**Computed values of volume per atom and density for crystals that contain manganese**

The table lists the volume per atom and density of 14 crystals that contain manganese, calculated with MACE-MPA-0 in MACE 0.3.16.

| crystal | volume per atom (Å³) | density (g/cm³) |
|---|---|---|
| MnCrB2 (I-4m2) | 8.079 | 6.6 |
| MnFe (R-3m) | 10.663 | 8.6 |
| MnO2 (Pnma) | 10.713 | 4.5 |
| MnCoP (Pnma) | 11.269 | 7.1 |
| Mn6Zn2CN (P4/mmm) | 11.425 | 7.1 |
| Mn3GaCo4 (P4/mmm) | 11.897 | 8.2 |
| Mn3Ga (P6_3/mmc) | 12.470 | 7.8 |
| MnNi2Pd (I-4m2) | 12.782 | 9.1 |
| Mn2Al2GaGe (P4mm) | 14.943 | 5.7 |
| MnFe2Pd9 (P4/mmm) | 15.004 | 10.4 |
| K2MnF4 (I4/mmm) | 17.531 | 2.8 |
| LuMn6Sn6 (P6/mmm) | 18.211 | 8.5 |
| Mn2In3Rh2Sb (Pm) | 18.446 | 8.8 |
| CaMnSi (P4/nmm) | 19.956 | 3.4 |

The volume per atom ranges from 8.079 Å³ for MnCrB2 to 19.956 Å³ for CaMnSi. The density does not vary in any consistent way with the volume per atom among these crystals. Density is obtained as the mean atomic mass divided by the volume per atom. For masses in u and volumes in Å³, the quotient is converted to g/cm³ by a factor of 1.6605. It cannot be inferred from these calculations that all of the crystals are obtainable in practice, and some have so far been proposed only theoretically.